## Maximum shift of a host atom and defect formation energy for a set of helium interstitials

For 9 helium interstitials I computed maximum shift of a host atom and defect formation energy at the r2SCAN level in the unnamed code. The table gives the values.

```
crystal	crystal structure	defect	max. shift of a host atom (Å)	defect formation energy (eV)
Nb3S4	P6_3/m	He interstitial, cell of 29 atoms	0.004	0.01
GaAlSb2	P3m1	He interstitial, cell of 37 atoms	0.038	0.42
Cd2SeS	I-42d	He interstitial, cell of 41 atoms	0.083	0.46
Na3InP2O8	C2/m	He interstitial, cell of 43 atoms	0.118	0.62
MoN	P6_3mc	He interstitial, cell of 33 atoms	0.131	4.32
AgPd2Sn	P4/mmm	He interstitial, cell of 33 atoms	0.242	2.74
ThLuAl6	P-6m2	He interstitial, cell of 25 atoms	0.311	3.10
ThAu2	P6/mmm	He interstitial, cell of 37 atoms	0.330	2.07
Sc4Ir7Si6	Im-3m	He interstitial, cell of 35 atoms	0.629	2.65
```

Of all the crystals, the He interstitial in MoN has the highest defect formation energy, at 4.32 eV, and the He interstitial in Nb3S4 has the lowest, at 0.01 eV. The defect formation energy and the maximum shift of a host atom tend to rise together: a higher defect formation energy usually comes with a larger maximum shift of a host atom.

This does not hold for the He interstitial in MoN and the He interstitial in ThAu2. Although the He interstitial in MoN has the higher defect formation energy (4.32 eV against 2.07 eV), its maximum shift of a host atom of 0.131 Å is smaller than that of the He interstitial in ThAu2, 0.330 Å. Another exception concerns the He interstitial in ThLuAl6 and the He interstitial in Sc4Ir7Si6: the He interstitial in ThLuAl6 has the higher defect formation energy (3.10 eV against 2.65 eV), yet its maximum shift of a host atom is smaller than that of the He interstitial in Sc4Ir7Si6 (0.311 Å against 0.629 Å). I treat the defects as neutral and give their energies for exchange of atoms with the pure elements.